### Formation energy and volume per atom of crystals that contain sulfur

This table holds the calculated formation energy and volume per atom of 16 crystals that contain sulfur. The calculations were done in UPET 0.3.1 at the PET-MAD-S 1.6 level.

| crystal | structure | formation energy (eV/atom) | volume per atom (Å³) |
|---|---|---|---|
| Hg4Te3S | Cmmm | 0.115 | 27.6 |
| Ge8Te4Se3S | C2/m | -0.057 | 24.2 |
| BeHgS2 | P4/mmm | -0.074 | 17.5 |
| Ge2SnS3 | I4/mmm | -0.239 | 21.8 |
| Cu3AgGe4P4S4 | R3m | -0.256 | 19.5 |
| Ge4SeS7 | R3m | -0.268 | 19.9 |
| Pd2Te2SeS | Pm | -0.313 | 22.0 |
| Zn3CdTe2S2 | P4/mmm | -0.348 | 21.4 |
| Pb4SeS3 | R-3m | -0.700 | 27.5 |
| ZnCd3S4 | Cm | -0.864 | 23.8 |
| MgAlInTe2S2 | C2 | -0.940 | 29.1 |
| Na2In2S3 | C2/m | -1.059 | 24.6 |
| MgCd2SeS2 | Imm2 | -1.067 | 25.5 |
| Mg3Zn3Se2S4 | P3m1 | -1.286 | 22.2 |
| Zr2SN2 | P-3m1 | -2.022 | 14.6 |
| NaLaS2 | I4_1/amd | -2.186 | 25.3 |

Looking at the formation energy column, the values range from -2.186 eV/atom for NaLaS2 up to 0.115 eV/atom for Hg4Te3S. Knowing the volume per atom of a crystal here does not tell you much about its formation energy. Among the entries, 4 crystals contain germanium. Their formation energy averages -0.205 eV/atom, and that of the other crystals -0.895 eV/atom. The volume per atom is almost equal for MgCd2SeS2 (25.5 Å³) and NaLaS2 (25.3 Å³). Their formation energy differs clearly, with -1.067 eV/atom against -2.186 eV/atom.